### Crystals that contain silicon: longitudinal speed of sound, density and transverse speed of sound

For 6 crystals that contain silicon, the longitudinal speed of sound, density and transverse speed of sound were calculated with PET-OMat-S. The calculations were run in UPET 0.3.1, and the results are collected in the table.

| crystal | structure | longitudinal speed of sound (km/s) | density (g/cm³) | transverse speed of sound (km/s) |
|---|---|---|---|---|
| TiPt7Si5Ge3 | Pm | 4.23 | 11.491 | 2.0 |
| Hf2SiGe | Pmc2_1 | 4.74 | 10.666 | 2.7 |
| Pd2SiGe | Pmc2_1 | 4.85 | 8.202 | 2.4 |
| Ru4SiC3 | R3 | 4.85 | 8.143 | 2.2 |
| V3MnFe4Co4Si4 | P-43m | 7.03 | 7.232 | 3.7 |
| Ti12Si4BC | P-62m | 7.77 | 4.519 | 4.6 |

When the crystals are compared by density, those with the higher values are mostly found to have a lower longitudinal speed of sound. The 3 crystals that contain germanium have a mean longitudinal speed of sound of 4.61 km/s, the others one of 6.55 km/s. The longitudinal speed of sound of Ti12Si4BC, 7.77 km/s, is the highest value in the table. At the other end, 4.23 km/s is obtained for TiPt7Si5Ge3.